This entry recorded the longitudinal speed of sound, shear modulus and formation energy of 15 crystals that contain rhodium. All values were calculated at the LDA level with GPAW.

```
crystal      structure  longitudinal speed of sound (km/s)  shear modulus (GPa)  formation energy (eV/atom)
VRh3        Cu3Au type                               6.909                  183                     -0.3940
LiMgRhSn         F-43m                               5.025                   49                     -0.5701
NbRhIr2         P4/mmm                               6.041                  210                     -0.6041
HfRhAs    half-Heusler                               4.846                   62                     -0.9852
Au3Rh       Cu3Au type                               3.782                   33                      0.1787
ScRhSe    half-Heusler                               5.184                   41                     -1.1113
Mg4AuRh3         Im-3m                               4.999                   61                     -0.5185
TiRhSb    half-Heusler                               5.478                   62                     -0.8574
ScRhS     half-Heusler                               5.651                   37                     -1.1713
AlRh         CsCl type                               6.514                   99                     -1.0845
NbCo2Rh         P4/mmm                               6.800                  156                     -0.3473
TiTaRh6          Fm-3m                               6.339                  166                     -0.6398
NbRh            P4/mmm                               5.931                   93                     -0.4379
TiRh3       Cu3Au type                               6.589                  151                     -0.6499
TiRhAs    half-Heusler                               5.852                   61                     -0.9144
```

A higher longitudinal speed of sound mostly went together with a higher shear modulus. Not every crystal followed this tendency. ScRhS, with a longitudinal speed of sound of 5.651 km/s, had a higher longitudinal speed of sound than HfRhAs (4.846 km/s), yet its shear modulus of 37 GPa was lower than the 62 GPa of HfRhAs. NbRhIr2 showed the highest shear modulus in the table (210 GPa), while the lowest shear modulus, 33 GPa, was found for Au3Rh. For NbRhIr2 the longitudinal speed of sound came to 6.041 km/s and for NbRh to 5.931 km/s, almost the same, yet the shear modulus was 210 GPa for NbRhIr2 and 93 GPa for NbRh. The 3 crystals that contain niobium had a mean shear modulus of 153 GPa, the others a mean of 84 GPa.